This table reports the Fermi velocities of 9 crystals of two elements, calculated with LDA using Quantum ESPRESSO 7.5. Before these calculations, the structures had been relaxed with r2SCAN. The column of mean atomic masses is derived from the formulas rather than computed.

| crystal | structure | mean atomic mass (u) | mean Fermi velocity (×10⁵ m/s) |
|---|---|---|---|
| SnC | WC type | 65 | 7.98 |
| CaAl2 | P6/mmm | 31 | 7.18 |
| CoGe2 | I4/mmm | 68 | 5.04 |
| HfSi | Cmmm | 103 | 4.93 |
| TaNi3 | I4/mmm | 89 | 4.43 |
| Ca3Al | Fm-3m | 37 | 3.92 |
| IrPb | CsCl type | 200 | 3.46 |
| VCo3 | Cu3Au type | 57 | 2.71 |
| TiNi3 | Cu3Au type | 56 | 1.83 |

Here the mean atomic mass and the Fermi velocity appear to be largely unrelated. At the upper end of the range of Fermi velocity lies SnC with 7.98 ×10⁵ m/s, and at the lower end TiNi3 with 1.83 ×10⁵ m/s.